Each of the 12 crystals of space group R32 in the table was calculated with PBEsol in the unnamed code, and the rows give the resulting maximum zone-centre phonon frequency without LO shift and Poisson's ratio.

```json
[
  {"crystal": "TaW2N3", "max. phonon at Γ, no LO shift (cm⁻¹)": 560, "Poisson's ratio": 0.28},
  {"crystal": "W5Mo3", "max. phonon at Γ, no LO shift (cm⁻¹)": 278, "Poisson's ratio": 0.31},
  {"crystal": "Nb3Al2W3", "max. phonon at Γ, no LO shift (cm⁻¹)": 323, "Poisson's ratio": 0.30},
  {"crystal": "GaInSe3", "max. phonon at Γ, no LO shift (cm⁻¹)": 214, "Poisson's ratio": 0.38},
  {"crystal": "TaMo2N3", "max. phonon at Γ, no LO shift (cm⁻¹)": 561, "Poisson's ratio": 0.27},
  {"crystal": "Al2W3Mo3", "max. phonon at Γ, no LO shift (cm⁻¹)": 354, "Poisson's ratio": 0.27},
  {"crystal": "Ni5Sn", "max. phonon at Γ, no LO shift (cm⁻¹)": 284, "Poisson's ratio": 0.34},
  {"crystal": "GaInO3", "max. phonon at Γ, no LO shift (cm⁻¹)": 622, "Poisson's ratio": 0.33},
  {"crystal": "Ta2VN3", "max. phonon at Γ, no LO shift (cm⁻¹)": 640, "Poisson's ratio": 0.22},
  {"crystal": "Nb3W5", "max. phonon at Γ, no LO shift (cm⁻¹)": 275, "Poisson's ratio": 0.37},
  {"crystal": "Ti3Al2W3", "max. phonon at Γ, no LO shift (cm⁻¹)": 338, "Poisson's ratio": 0.33},
  {"crystal": "GaInS3", "max. phonon at Γ, no LO shift (cm⁻¹)": 348, "Poisson's ratio": 0.35}
]
```

As a rule, where the Poisson's ratio is higher, the maximum zone-centre phonon frequency without LO shift is lower. The Poisson's ratio of GaInS3 is higher than that of W5Mo3, 0.35 compared with 0.31, and still its maximum zone-centre phonon frequency without LO shift is higher: 348 cm⁻¹ for GaInS3, 278 cm⁻¹ for W5Mo3. The comparison of GaInO3 with Al2W3Mo3 shows yet another exception of the same kind. With 0.33, GaInO3 has the higher Poisson's ratio (against 0.27 for Al2W3Mo3), and still its maximum zone-centre phonon frequency without LO shift, 622 cm⁻¹, is higher than the 354 cm⁻¹ obtained for Al2W3Mo3. No crystal here exceeds Ta2VN3 in maximum zone-centre phonon frequency without LO shift, which reaches 640 cm⁻¹, and none falls below GaInSe3, which comes to 214 cm⁻¹. The 3 crystals that contain tantalum have a mean maximum zone-centre phonon frequency without LO shift of 587 cm⁻¹, the others one of 337 cm⁻¹. Moving one element down its group gives the series GaInO3 622 cm⁻¹, GaInS3 348 cm⁻¹, GaInSe3 214 cm⁻¹, and the maximum zone-centre phonon frequency without LO shift falls throughout.